Listed below are 9 crystals of space group Pmmm together with their volume per atom and effective electron mass. These values were obtained from calculations with PBE performed in VASP.

| crystal | volume per atom (Å³) | electron mass (mₑ) |
|---|---|---|
| HfSiGe2O8 | 10.14 | 0.299 |
| HfGe3O8 | 10.59 | 0.238 |
| SiGeSn2O8 | 10.69 | 0.207 |
| GeSnO4 | 11.26 | 0.158 |
| BaCaZrHfO6 | 14.49 | 0.505 |
| RbHf2AlSO5 | 16.52 | 0.468 |
| K3NaH4 | 20.88 | 0.509 |
| CsPbICl2 | 42.58 | 0.671 |
| Cs2Sn2I3Cl3 | 43.13 | 0.089 |

Among these crystals, HfSiGe2O8 had the smallest volume per atom (10.14 Å³) and Cs2Sn2I3Cl3 the largest (43.13 Å³). The volume per atom did not follow the effective electron mass in any recognizable way among these crystals.